Calculated minimum optical phonon frequency, lattice parameter a and formation energy of crystals of space group P3m1 that contain carbon

The table holds minimum optical phonon frequency, lattice parameter a and formation energy for 8 crystals of space group P3m1 that contain carbon. The values come from PBEsol calculations run in VASP.

<table>
<tr><th>crystal</th><th>min. optical phonon at Γ (cm⁻¹)</th><th>a (Å)</th><th>formation energy (eV/atom)</th></tr>
<tr><td>VMoSiC</td><td>209.73</td><td>2.857</td><td>-0.2495</td></tr>
<tr><td>ZrSi4C5</td><td>49.96</td><td>3.165</td><td>-0.1100</td></tr>
<tr><td>Hf2NbC2N</td><td>110.90</td><td>3.204</td><td>-1.1940</td></tr>
<tr><td>NbVBC</td><td>253.41</td><td>3.227</td><td>-0.5674</td></tr>
<tr><td>Ga2CO</td><td>112.39</td><td>3.301</td><td>-0.4955</td></tr>
<tr><td>AlWPC</td><td>116.69</td><td>3.584</td><td>0.2309</td></tr>
<tr><td>Sn2PbC3</td><td>66.34</td><td>3.612</td><td>0.9957</td></tr>
<tr><td>BaTiCO</td><td>107.97</td><td>3.639</td><td>-1.1753</td></tr>
</table>

- No clear link between lattice parameter a and minimum optical phonon frequency appears here.
- Of all entries, NbVBC has the highest minimum optical phonon frequency, at 253.41 cm⁻¹, and ZrSi4C5 the lowest, at 49.96 cm⁻¹.
- Compare Hf2NbC2N and NbVBC: lattice parameter a 3.204 Å and 3.227 Å, minimum optical phonon frequency 110.90 cm⁻¹ and 253.41 cm⁻¹. Similar in one, clearly apart in the other.